Values of lattice parameter a, formation energy and lattice parameter b are given for 6 crystals of space group Immm that contain selenium. All were calculated with LDA in CP2K.

| crystal | a (Å) | formation energy (eV/atom) | b (Å) |
|---|---|---|---|
| Ge3Se2S | 3.850 | -0.251 | 5.4507 |
| Sn3Se2S | 4.127 | -0.410 | 5.8407 |
| Cd3Se2S | 3.893 | -0.492 | 5.5361 |
| Pb3Se2S | 4.198 | -0.544 | 5.9445 |
| Mg5Zn2Se7 | 3.811 | -0.970 | 5.3860 |
| Mg5Cd2Se7 | 3.889 | -0.988 | 5.4910 |

There is no pair of crystals whose order in lattice parameter b differs from their order in lattice parameter a. Replacing one element by the next member of its group raises the lattice parameter a at every step: Ge3Se2S 3.850 Å, Sn3Se2S 4.127 Å, Pb3Se2S 4.198 Å. The lattice parameter a is largest for Pb3Se2S (4.198 Å) and smallest for Mg5Zn2Se7 (3.811 Å).